Crystals that contain bromine compared by Young's modulus, formation energy and elastic constant C44

This table contains calculated values of Young's modulus, formation energy and elastic constant C44 for 10 crystals that contain bromine. All calculations were done in VASP 6.6.1 using PBE+D3(BJ).

| crystal | structure | Young's modulus (GPa) | formation energy (eV/atom) | C44 (GPa) |
|---|---|---|---|---|
| WPBr | R3m | 122 | −0.1681 | 37.35 |
| MoAsBr | R3m | 95 | −0.2582 | 25.29 |
| TiPBr | P3m1 | 64 | −0.8831 | 13.91 |
| PtPBr | P3m1 | 42 | −0.2964 | 7.95 |
| Mg2IBr3 | P3m1 | 29 | −1.6263 | 5.97 |
| SnPbBr6 | R3 | 14 | −0.9791 | 5.87 |
| Ca2BrCl3 | P3m1 | 24 | −2.4681 | 5.62 |
| Zn2BrCl3 | P3m1 | 31 | −1.1297 | 5.42 |
| Mg2BrCl3 | P3m1 | 32 | −1.9253 | 5.28 |
| HfCdBr6 | R3 | 18 | −1.4231 | 4.81 |

The Young's modulus and the elastic constant C44 tend to increase together: crystals with a higher Young's modulus mostly have a higher elastic constant C44. One exception is Mg2BrCl3. Its Young's modulus is higher than that of SnPbBr6 (32 GPa against 14 GPa), but its elastic constant C44, 5.28 GPa, is lower than that of SnPbBr6, 5.87 GPa. The Young's modulus ranges from 14 GPa for SnPbBr6 to 122 GPa for WPBr. Separating the 3 crystals that contain phosphorus from the others gives mean Young's moduli of 76 GPa and 35 GPa, respectively.